### Calculated density of states near the Fermi level and Fermi velocity of crystals that contain carbon

The table lists 7 crystals that contain carbon with their density of states near the Fermi level and Fermi velocity. All values were calculated with r2SCAN in VASP 6.6.1. The crystal structures had been relaxed with rev-vdW-DF2 before these calculations.

\begin{tabular}{lrr}
\hline
crystal & DOS within 0.2 eV of the Fermi level (states/eV per atom) & mean Fermi velocity (×10⁵ m/s) \\
\hline
Si2SnC (R3m) & 0.3 & 9.9 \\
SnGeSiC (R3m) & 0.3 & 8.7 \\
SnC (WC type) & 0.4 & 8.2 \\
SnC (rock salt) & 0.4 & 6.8 \\
GeSnPbC (R3m) & 0.2 & 4.8 \\
WC (R3m) & 0.4 & 4.7 \\
TaSiC2 (Pmm2) & 0.3 & 4.0 \\
\hline
\end{tabular}

Knowing the density of states near the Fermi level of a crystal here gives no clear hint about its Fermi velocity. The largest value of the Fermi velocity is 9.9 ×10⁵ m/s, for Si2SnC. The smallest is 4.0 ×10⁵ m/s, for TaSiC2.